Calculated density of states near the Fermi level, volume per atom and density of crystals that contain phosphorus

The following table reports calculated density of states near the Fermi level, volume per atom and density for 9 crystals that contain phosphorus, obtained with optB88-vdW in CP2K 2026.2.

| crystal | DOS within 0.2 eV of the Fermi level (states/eV per atom) | volume per atom (Å³) | density (g/cm³) |
|---|---|---|---|
| ScNbPS2 (R3m) | 0.489 | 19.698 | 3.928 |
| GaP (NiAs type) | 0.411 | 17.869 | 4.679 |
| ZrP2 (P6/mmm) | 0.682 | 16.824 | 5.040 |
| Fe3NiP4 (Pm) | 0.375 | 11.777 | 6.171 |
| TaNb2P3 (Immm) | 0.695 | 16.523 | 7.700 |
| TaNbP2 (P4/mmm) | 0.738 | 16.439 | 8.480 |
| TaNbP2 (Pmm2) | 0.236 | 16.197 | 8.607 |
| TaCr2WP4 (Amm2) | 0.435 | 13.996 | 8.790 |
| TaP (rock salt) | 0.691 | 16.308 | 10.789 |

With a density of 10.789 g/cm³, TaP stands at the upper end of the range, while ScNbPS2, at 3.928 g/cm³, marks the lower end. The volume per atom and the density are inversely correlated: where the volume per atom is larger, the density is usually lower. For TaP and Fe3NiP4 the trend is reversed: TaP has the larger volume per atom of the two (16.308 Å³ against 11.777 Å³), while its density is higher (10.789 g/cm³ against 6.171 g/cm³). Because density is the ratio of mean atomic mass to volume per atom, TaP can be denser than Fe3NiP4 while having the larger volume per atom. Its atoms are heavier on average (105.96 u compared with 43.77 u), and this fully explains the difference. Separating the 5 crystals that contain tantalum from the rest gives mean values of the density of 8.873 g/cm³ and 4.955 g/cm³, respectively.